**Net spin moment per atom, mean nearest-neighbour distance and Fermi velocity across crystals that contain erbium**

Here we have 11 crystals that contain erbium, and for each one the net spin moment per atom, mean nearest-neighbour distance and Fermi velocity were calculated with PBE, using VASP.

```
crystal,net moment per atom (μB),mean nearest-neighbour distance (Å),mean Fermi velocity (×10⁵ m/s)
ErAs (rock salt),1.39,2.9152,0.7
ErSb (rock salt),1.34,3.1222,0.8
ErBi (rock salt),1.32,3.1950,0.8
ErS (zinc blende),1.19,2.6938,0.5
ErS (rock salt),1.12,2.7847,0.6
ErLu (WC type),0.98,3.4976,0.9
ErNiSb (half-Heusler),0.94,2.7552,1.0
ErPtBi (half-Heusler),0.91,2.9355,1.1
LiErSe2 (R-3m),0.72,2.8433,0.9
ErTlTeSe (R3m),0.69,3.0704,0.9
LiErHg2 (Heusler),0.64,3.1096,2.6
```

If you sort by net spin moment per atom, the Fermi velocities tend to drop as you go, so a larger net spin moment per atom mostly goes with a lower Fermi velocity. An exception is ErSb: its net spin moment per atom is larger than that of ErS (rock salt) (1.34 μB against 1.12 μB), yet its Fermi velocity is higher (0.8 ×10⁵ m/s against 0.6 ×10⁵ m/s). The series ErAs 1.39 μB, ErSb 1.34 μB, ErBi 1.32 μB swaps a single element for the next one down its group, and the net spin moment per atom goes down each time. If you run down the column, ErAs has the largest net spin moment per atom at 1.39 μB, and LiErHg2 has the smallest at 0.64 μB.